# Maximum atomic spin moment and distance to the site's neighbours across zirconium-doped crystals that contain oxygen

We look at 15 zirconium-doped crystals that contain oxygen. Their maximum atomic spin moment and distance to the site's neighbours were calculated with PBEsol. The code was VASP 6.6.1.

| crystal | crystal structure | defect | max. spin moment of an atom (μB) | mean distance to neighbours (Å) |
|---|---|---|---|---|
| Ba4Nb2O9 | P6_3/m | Zr-doped, cell of 30 atoms | 0.136 | 1.9936 |
| LaYTa2O8 | C2 | Zr-doped, cell of 24 atoms | 0.135 | 2.0227 |
| Ta2O5 | Pbam | Zr-doped, cell of 28 atoms | 0.124 | 2.0267 |
| NbPO5 | P4/nmm | Zr-doped, cell of 28 atoms | 0.284 | 2.0357 |
| LaYO3 | P3m1 | Zr-doped, cell of 30 atoms | 0.164 | 2.0527 |
| Ca2Nb2O7 | Fd-3m | Zr-doped, cell of 44 atoms | 0.192 | 2.0695 |
| Li2NbBiO6 | R-3 | Zr-doped, cell of 40 atoms | 0.056 | 2.0730 |
| Na2TaNbO6 | R3 | Zr-doped, cell of 40 atoms | 0.084 | 2.0898 |
| YTaO4 | P2/c | Zr-doped, cell of 24 atoms | 0.166 | 2.1179 |
| Sc2AlGaO6 | R3 | Zr-doped, cell of 40 atoms | 0.249 | 2.1259 |
| ScAl3O6 | R3 | Zr-doped, cell of 40 atoms | 0.469 | 2.1500 |
| YAlO3 | R32 | Zr-doped, cell of 40 atoms | 0.476 | 2.1643 |
| La3ScO6 | R3 | Zr-doped, cell of 30 atoms | 0.342 | 2.1895 |
| NaNO2 | Imm2 | Zr-doped, cell of 32 atoms | 0.380 | 2.2007 |
| La2AlGaO6 | I4/m | Zr-doped, cell of 40 atoms | 0.501 | 2.6359 |

The largest distance to the site's neighbours in the table belongs to Zr-doped La2AlGaO6. The smallest belongs to Zr-doped Ba4Nb2O9. As a rule, a larger maximum atomic spin moment comes with a larger distance to the site's neighbours. The rule is not strict.

Compare Zr-doped Ba4Nb2O9 with Zr-doped Li2NbBiO6. Zr-doped Ba4Nb2O9 has the larger maximum atomic spin moment: 0.136 μB against 0.056 μB. Its distance to the site's neighbours is smaller, though: 1.9936 Å against 2.0730 Å. Split the table in two. The 4 crystals that contain aluminium have a mean distance to the site's neighbours of 2.2690 Å. The rest have a mean of 2.0793 Å.